This entry records the mean nearest-neighbour distance and band gap of 7 crystals of space group P2_12_12_1. The values came from r2SCAN calculations run in VASP. Mean atomic mass was not a result of the runs. It was worked out from each formula.

```
crystal,mean nearest-neighbour distance (Å),mean atomic mass (u),band gap (eV)
La2WO6,2.03,62,3.743
Ag2Se,2.66,98,0.000
ScAgSe2,2.70,78,1.077
LuAgSe2,2.73,110,1.599
YAgSe2,2.75,89,1.572
LaAgSe2,2.78,101,1.995
CsSb,3.35,127,0.791
```

At the top of the range for mean nearest-neighbour distance stood CsSb with 3.35 Å, and at the bottom stood La2WO6 with 2.03 Å. A higher mean atomic mass tended to go with a larger mean nearest-neighbour distance in this table. One case ran the other way: Ag2Se, with the higher mean atomic mass (98 u against 78 u for ScAgSe2), had a mean nearest-neighbour distance of 2.66 Å, smaller than the 2.70 Å of ScAgSe2.